Density and mean nearest-neighbour distance across crystals that contain tin

For 12 crystals that contain tin, we calculated the density and mean nearest-neighbour distance. The calculations used PBEsol and were carried out in VASP 6.6.1. The mean atomic mass comes from the formula alone, not from the calculations.

```
crystal,structure,density (g/cm³),mean atomic mass (u),mean nearest-neighbour distance (Å)
Pt3SnTe8,C2/m,9.31,144,2.72
La2Sn5Pb,Pmmm,8.31,135,3.34
InSnBr3,Pnma,4.97,95,2.94
MgZrRuSn,F-43m,7.66,84,2.87
CdAg2SnSe2S2,Aem2,5.41,84,2.48
Zn3Sn,Cu3Au type,7.50,79,2.91
Si5Ge6Sn,Pm,4.31,58,2.41
TiSn2C3,P3m1,6.23,54,1.96
SrCaSn2O6,I-42m,5.93,46,2.15
ZrSnO4,Pc,6.44,46,2.04
TiSnO4,F-43m,2.40,38,1.82
Ba3Sn2B6O16,P-1,4.83,36,1.62
```

La2Sn5Pb has the largest mean nearest-neighbour distance in the table. The smallest belongs to Ba3Sn2B6O16. Look down the table, and a pattern appears. A higher mean atomic mass generally goes with a larger mean nearest-neighbour distance. Compare Pt3SnTe8 with InSnBr3. The mean atomic mass is 144 u for Pt3SnTe8 and 95 u for InSnBr3. The mean nearest-neighbour distance is 2.72 Å for Pt3SnTe8 and 2.94 Å for InSnBr3. So Pt3SnTe8 has the higher mean atomic mass but the smaller mean nearest-neighbour distance.

These results say nothing about whether each crystal can be made. Some of them are purely theoretical.